Calculated minimum direct gaps of crystals of three elements

We calculate the minimum direct gaps of 18 crystals of three elements. We use PBE+D3 and run the calculations in GPAW. The table below shows the results. All structures are first relaxed with r2SCAN. Only then do we compute the values. The formula fixes the mean atomic mass. The calculations do not produce it.

| crystal | structure | mean atomic mass (u) | minimum direct gap (eV) |
|---|---|---|---|
| Al2InP3 | Pmm2 | 44 | 1.596 |
| Cd5HgS6 | Cm | 80 | 0.802 |
| BiSI | Pnma | 123 | 1.823 |
| AgGaS2 | I-42d | 60 | 1.081 |
| AlGaS3 | C2/m | 39 | 1.593 |
| NaNO2 | Imm2 | 17 | 2.585 |
| NaCuO2 | Cmc2_1 | 30 | 1.416 |
| LiAgCl2 | R-3m | 46 | 2.886 |
| AlPO4 | P3_121 | 20 | 6.013 |
| CaCO3 | R-3c | 20 | 5.199 |
| ZnIn2Se4 | I-42m | 87 | 0.917 |
| MgSiO3 | R-3 | 20 | 6.385 |
| Al3SbAs2 | P3m1 | 59 | 0.643 |
| GaAlSb2 | Pmc2_1 | 85 | 0.524 |
| SiGeO4 | Pmma | 27 | 4.114 |
| MgZn2O3 | Imm2 | 34 | 1.513 |
| SiGeO4 | C222_1 | 27 | 4.509 |
| LiCuCl2 | R-3m | 35 | 1.746 |

The minimum direct gap ranges from 0.524 eV for GaAlSb2 to 6.385 eV for MgSiO3. Crystals with a larger minimum direct gap mostly have a lower mean atomic mass.

An exception is BiSI against NaCuO2: BiSI has the larger minimum direct gap of the two (1.823 eV against 1.416 eV), yet its mean atomic mass of 123 u is higher than that of NaCuO2 (30 u). LiAgCl2 and MgZn2O3 give one more counterexample. Here LiAgCl2 has the larger minimum direct gap: 2.886 eV versus 1.513 eV. But the mean atomic mass of LiAgCl2 is 46 u, and that value is higher than the 34 u of MgZn2O3.